**Point defects in crystals that contain antimony and their change in volume per atom and distance to the site's neighbours**

We calculated the change in volume per atom and distance to the site's neighbours of 9 point defects in crystals that contain antimony with r2SCAN in VASP. The results are collected in the table below.

| crystal | crystal structure | defect | change in volume (%) | mean distance to neighbours (Å) |
|---|---|---|---|---|
| In4SbAs2N | Pmm2 | 25% C | −6.63 | 2.202 |
| MgAgSb | half-Heusler | Si-doped, cell of 24 atoms | −2.62 | 2.645 |
| AlIn3SbAsP2 | Pm | 8.33% Zn | −1.98 | 2.493 |
| Al2SbP | R3m | Ge-doped, cell of 28 atoms | −1.95 | 2.434 |
| In3SbP2 | P3m1 | S-doped, cell of 24 atoms | −1.56 | 2.672 |
| TiSb2 | I4/mcm | As-doped, cell of 24 atoms | −1.31 | 2.831 |
| AlGaInSb3 | Cm | Mg-doped, cell of 24 atoms | −0.79 | 2.777 |
| LaSb2As3 | Amm2 | 8.33% Sn, +1.5% biaxial strain in the (10-10) plane | 0.83 | 3.035 |
| In5Sb2P3 | Imm2 | Te-doped, cell of 30 atoms | 3.38 | 2.919 |

As a rule of thumb for this table, the larger the change in volume per atom, the larger the distance to the site's neighbours. Not every pair of crystals follows it. The tendency does not hold for Ge-doped Al2SbP and Si-doped MgAgSb. For Ge-doped Al2SbP, the change in volume per atom is −1.95 % and the distance to the site's neighbours is 2.434 Å. For Si-doped MgAgSb, they are −2.62 % and 2.645 Å. So Ge-doped Al2SbP has the larger change in volume per atom but the smaller distance to the site's neighbours. The largest change in volume per atom in the table belongs to Te-doped In5Sb2P3 (3.38 %), and the smallest to In4SbAs2N with 25% C (−6.63 %).